## Computed volume per atom, longitudinal speed of sound, bulk modulus and transverse speed of sound for crystals of space group R-3m

For 14 crystals of space group R-3m, the table gives volume per atom, longitudinal speed of sound, bulk modulus and transverse speed of sound as calculated with LDA in the unnamed plane-wave code.

```
crystal,volume per atom (Å³),longitudinal speed of sound (km/s),bulk modulus (GPa),transverse speed of sound (km/s)
Sn2SeS3,23.194,4.0,43,2.34
Na2BrCl,22.278,4.1,29,2.30
Ag2BrCl,20.458,3.5,66,1.26
Ge3SnSe2S6,20.285,4.4,52,2.54
Ge2SeS3,19.322,4.6,57,2.50
Tl4C3,18.331,3.4,85,1.75
Li2BrCl,17.010,4.7,37,2.76
LaCo2Ge,16.848,4.6,113,2.28
Cu2BrCl,16.205,4.1,82,1.57
Sc4C3,15.230,7.4,130,3.52
Y2ScInN4,12.736,7.3,194,4.23
Sc3In2N5,11.402,7.8,214,4.46
NaCoO2,8.880,7.6,169,4.37
LiCoO2,7.587,7.5,173,4.27
```

The longitudinal speed of sound and the transverse speed of sound tend to rise together: a crystal whose longitudinal speed of sound is higher usually has a higher transverse speed of sound. Compare LaCo2Ge with Sn2SeS3: LaCo2Ge has the higher longitudinal speed of sound, 4.6 km/s against 4.0 km/s, and still its transverse speed of sound (2.28 km/s) is lower than that of Sn2SeS3 (2.34 km/s). A mean transverse speed of sound of 4.07 km/s belongs to the 3 crystals that contain scandium. For the remaining crystals it is 2.54 km/s. Of the crystals in the table, Sc3In2N5 has the highest transverse speed of sound, 4.46 km/s, and Ag2BrCl the lowest transverse speed of sound, 1.26 km/s.